Calculated values of surface energy, density of states near the Fermi level and work function are given below for 8 films that contain strontium. All calculations were performed with PBE in GPAW.

```
crystal,crystal structure,film,surface energy (J/m²),DOS within 0.2 eV of the Fermi level (states/eV per atom),work function (eV)
SrNi2As2(100),I4/mmm,8.3 Å,0.748,0.7,4.0
SrCoNiAs2(100),I-4m2,8.1 Å,0.745,0.6,3.9
SrZnAlSi2(11-20),P3m1,6.2 Å,0.741,0.3,3.5
SrCuO2(001),Cmcm,6.0 Å,0.884,0.7,3.4
SrCoAgAs2(100),P4/nmm,4.4 Å,0.695,0.7,3.2
SrHfZn2(110),P4/mmm,9.8 Å,0.745,0.8,2.8
Sr2CrO4(001),I4/mmm,12.7 Å,0.569,0.4,2.6
K2Ba3Sr3(11-20),R3m,7.1 Å,0.222,1.5,2.4
```

At the top of the range in surface energy stands SrCuO2(001) with 0.884 J/m². At the bottom stands K2Ba3Sr3(11-20) with 0.222 J/m². Where the surface energy is higher, the work function is usually larger too. An exception is seen for SrCuO2(001) and SrCoNiAs2(100): SrCuO2(001) has the higher surface energy of the two (0.884 J/m² against 0.745 J/m²), yet its work function is smaller (3.4 eV against 3.9 eV). Although the surface energy is almost equal for SrZnAlSi2(11-20) (0.741 J/m²) and SrHfZn2(110) (0.745 J/m²), the work function differs clearly, at 3.5 eV against 2.8 eV.